Crystals of space group I-4m2: calculated volume per atom and density

The volume per atom and density of 13 crystals of space group I-4m2 are listed below. They were computed with SevenNet 0.13.0, using SevenNet-0. The mean atomic mass is not a result of the calculations. It follows from the formula.

\begin{tabular}{lrrr}
\hline
crystal & mean atomic mass (u) & volume per atom (Å³) & density (g/cm³) \\
\hline
Mg2Cd3O5 & 46.58 & 14.982 & 5.163 \\
LiNb2InN4 & 45.45 & 11.025 & 6.845 \\
La2Ga5In5Ni & 96.86 & 23.792 & 6.760 \\
SiGeO4 & 27.45 & 9.792 & 4.655 \\
La2TeSO & 90.70 & 26.311 & 5.724 \\
La3Ti2N3O4 & 51.54 & 13.500 & 6.339 \\
InNiAu2 & 141.86 & 17.104 & 13.773 \\
FeNiB2 & 34.04 & 8.053 & 7.019 \\
Cd3Hg2Te4Se & 132.78 & 35.280 & 6.250 \\
ZrVNiSi2 & 51.41 & 14.796 & 5.769 \\
Al2Ga3Sb2As3 & 73.14 & 26.073 & 4.658 \\
CaMnFeP2 & 42.56 & 14.722 & 4.801 \\
LiHfFeO4 & 43.61 & 11.697 & 6.191 \\
\hline
\end{tabular}

The volume per atom is largest for Cd3Hg2Te4Se, with 35.280 Å³. It is smallest for FeNiB2, with 8.053 Å³. The mean atomic mass and the volume per atom tend to rise together. Where the mean atomic mass is higher, the volume per atom is mostly larger too. InNiAu2 and La2TeSO go against this tendency. The mean atomic mass of InNiAu2 is higher, 141.86 u against 90.70 u. Yet its volume per atom is smaller, 17.104 Å³ against 26.311 Å³. The volume per atom averages 11.491 Å³ over the 3 crystals that contain iron. Over the rest it averages 19.265 Å³.

These calculations do not show whether all of these crystals can be made. Some exist only on paper.